## Films with (010) faces: calculated surface energy, band gap, ionisation energy and electron affinity

For each of 8 films with (010) faces, the workflow calculated the surface energy, band gap, ionisation energy and electron affinity with PBEsol, using Quantum ESPRESSO. The results are collected in the following table.

| crystal | crystal structure | film | surface energy (J/m²) | band gap (eV) | ionisation energy (eV) | electron affinity (eV) |
|---|---|---|---|---|---|---|
| BaH2(010) | Pnma | 6.2 Å | 0.5 | 2.6 | 3.571 | 0.943 |
| Rb2K3Cl5(010) | C2/m | 5.3 Å | 0.2 | 4.3 | 5.574 | 1.277 |
| LaSi(010) | Pnma | 4.0 Å | 1.0 | 0.2 | 2.654 | 2.415 |
| ScInN2(010) | Pna2_1 | 7.0 Å | 1.5 | 1.5 | 4.400 | 2.912 |
| MgZnO2(010) | Pmmn | 8.5 Å | 0.9 | 2.3 | 5.241 | 2.958 |
| YNbO4(010) | C2/c | 16.4 Å | 1.3 | 3.3 | 7.121 | 3.832 |
| ZnCd3Se2S2(010) | Cm | 6.2 Å | 0.4 | 2.0 | 5.957 | 3.983 |
| NbVO5(010) | Cm | 5.6 Å | 0.5 | 1.8 | 6.579 | 4.778 |

In general, a larger electron affinity goes along with a higher ionisation energy in these crystals, with some exceptions. The comparison between ScInN2(010) and Rb2K3Cl5(010) departs from this pattern, since ScInN2(010) has the larger electron affinity, 2.912 eV against 1.277 eV, while its ionisation energy is lower, 4.400 eV against 5.574 eV. For the 3 entries that contain oxygen, the electron affinity averages 3.856 eV, compared with 2.306 eV for all other entries.